## Results for crystals of four elements: effective electron mass and minimum direct gap

Listed here are effective electron mass and minimum direct gap for 13 crystals of four elements. They were obtained from calculations with CP2K at the LDA level. All calculations used geometries relaxed beforehand with PBE. Mean atomic masses follow from the formula of each crystal and are not results of the calculations.

| crystal | structure | electron mass (mₑ) | mean atomic mass (u) | minimum direct gap (eV) |
|---|---|---|---|---|
| KScTi2O6 | Amm2 | 4.84 | 28 | 3.073 |
| InBiTeS2 | Imm2 | 0.87 | 103 | 1.263 |
| ZnCdSn2O6 | R3 | 0.14 | 51 | 0.968 |
| RbCaIBr2 | Pmma | 0.33 | 82 | 3.182 |
| Ca2ZnCdO4 | Pm | 0.32 | 40 | 1.467 |
| AlGa2InO6 | Cm | 0.24 | 38 | 1.911 |
| Al5SbAs3P | R3m | 0.13 | 51 | 0.490 |
| LaFe2BiO6 | R3 | 2.19 | 56 | 0.908 |
| ScZn4InO7 | P6_3/mmc | 0.20 | 41 | 1.082 |
| YSc2In2N5 | Imm2 | 0.26 | 48 | 0.868 |
| BiSb3Te4Se2 | Cm | 0.12 | 124 | 0.439 |
| In4SiGe3O14 | R-3m | 0.18 | 42 | 1.024 |
| MgZnCdO3 | P3m1 | 0.18 | 42 | 0.809 |

RbCaIBr2 has the largest minimum direct gap in this set (3.182 eV). The smallest value is that of BiSb3Te4Se2 (0.439 eV). There is a tendency for the effective electron mass to be larger in crystals whose minimum direct gap is larger, with some exceptions. The tendency does not hold for AlGa2InO6 compared with LaFe2BiO6. With a larger minimum direct gap (1.911 eV, against 0.908 eV for LaFe2BiO6), AlGa2InO6 has a smaller effective electron mass, 0.24 mₑ against 2.19 mₑ.